The table holds calculated density of states near the Fermi level and maximum atomic spin moment for 20 point defects in crystals that contain cobalt. The method was PBE, and the program was Quantum ESPRESSO 7.5.

```
crystal      crystal structure                                            defect  DOS within 0.4 eV of the Fermi level (states/eV per atom)  max. spin moment of an atom (μB)
MnFe2Co2Ni7               Pmmm                                          7.14% Cu                                                       0.84                              3.21
MnCo2Ge                Heusler                      Ge vacancy, cell of 31 atoms                                                       0.57                              2.83
Fe4Co3Ni                P4/mmm                                          8.33% Cu                                                       0.89                              2.82
Mn2Co21B6                Fm-3m       Co vacancy (12-fold site), cell of 28 atoms                                                       1.10                              2.82
Fe2Co3                  I4/mmm                                            10% Zn                                                       0.76                              2.79
Fe3Co5                    Pmm2                                          8.33% Ru                                                       0.93                              2.77
Fe2CoNi                 P4/mmm                                            25% Zn                                                       1.07                              2.75
FeCo2Ni                   Cmmm                                            25% Al                                                       1.11                              2.64
Co                         hcp  6.25% Fe, −3% biaxial strain in the (0001) plane                                                       0.98                              2.55
Co2PBr                   P-6m2                                            25% Fe                                                       0.86                              2.08
LiCoO2                  P4/mmm                                           12.5% F                                                       0.69                              1.99
Ti3Co20B6                Fm-3m                 Co interstitial, cell of 30 atoms                                                       1.05                              1.65
YCo3B2                  P6/mmm                Co-on-B antisite, cell of 36 atoms                                                       0.69                              1.52
TaCo6Mo                 P4/mmm                      Mo vacancy, cell of 31 atoms                                                       1.00                              1.10
TaNbCo4                  P-3m1                                          16.7% Zr                                                       1.46                              0.95
CaCo2As2                I4/mmm                      Co vacancy, cell of 24 atoms                                                       0.70                              0.75
SrCo2As2                I4/mmm                        Cu-doped, cell of 25 atoms                                                       0.76                              0.64
TiNbCo4                  F-43m                         W-doped, cell of 24 atoms                                                       1.53                              0.52
Al2CoCu                 P4/mmm                                            25% Ru                                                       0.39                              0.36
Al2CoRh                 P4/mmm                      Al vacancy, cell of 31 atoms                                                       0.33                              0.00
```

Compare the maximum atomic spin moment with the density of states near the Fermi level. No clear pattern appears. 6 crystals in the table contain iron. Their mean maximum atomic spin moment is 2.83 μB. The other crystals have a mean maximum atomic spin moment of 1.41 μB.